## Longitudinal speed of sound, shear modulus and elastic constant C44 of crystals with the rock-salt structure that contain oxygen from calculation

Listed below are 8 crystals with the rock-salt structure that contain oxygen with their longitudinal speed of sound, shear modulus and elastic constant C44, all calculated with PBEsol in Quantum ESPRESSO.

\begin{tabular}{lrrr}
\hline
crystal & longitudinal speed of sound (km/s) & shear modulus (GPa) & C44 (GPa) \\
\hline
SnO & 4.435 & 23.5 & 15 \\
PbO & 3.782 & 39.1 & 29 \\
BaO & 4.613 & 38.5 & 35 \\
CuO & 6.019 & 41.0 & 49 \\
SrO & 5.827 & 59.7 & 55 \\
CaO & 8.054 & 80.3 & 77 \\
ZnO & 6.360 & 69.6 & 84 \\
MgO & 9.537 & 124.9 & 144 \\
\hline
\end{tabular}

In general, a higher shear modulus goes with a higher elastic constant C44 in this table. Consider PbO and BaO. Although the shear modulus of PbO is higher (39.1 GPa against 38.5 GPa), its elastic constant C44 is lower: 29 GPa against 35 GPa. At 124.9 GPa, the shear modulus of MgO is the highest listed. SnO sits at the other end with 23.5 GPa.